For 9 crystals of space group P-62m, the densities of states near the Fermi level were calculated in FLEUR MaX-R8.1 at the WC level and are listed below. All geometries come from an earlier relaxation with PBEsol. No calculation is behind the mean atomic mass. It is fixed by the formula.

| crystal | DOS within 0.2 eV of the Fermi level (states/eV per atom) | mean atomic mass (u) |
|---|---|---|
| PdRuSi | 0.903 | 78.5 |
| Co5Cu | 0.732 | 59.7 |
| NbMnSi | 0.670 | 58.6 |
| Ti6Si2B | 0.660 | 39.4 |
| GaNi6Si2 | 0.564 | 53.1 |
| Ni6Si2B | 0.442 | 46.6 |
| VN | 0.278 | 32.5 |
| NbN | 0.144 | 53.5 |
| TaN | 0.096 | 97.5 |

No clear relation between mean atomic mass and density of states near the Fermi level shows up in this table. Averaged over the 3 crystals that contain nitrogen, the density of states near the Fermi level is 0.173 states/eV per atom, against 0.662 states/eV per atom for the rest. Along the series VN 0.278 states/eV per atom, NbN 0.144 states/eV per atom, TaN 0.096 states/eV per atom, one element moves down its group and the density of states near the Fermi level falls at each step. With a mean atomic mass of 53.1 u for GaNi6Si2 and 53.5 u for NbN, the two are close in mean atomic mass. Their densities of states near the Fermi level, 0.564 states/eV per atom and 0.144 states/eV per atom, are not.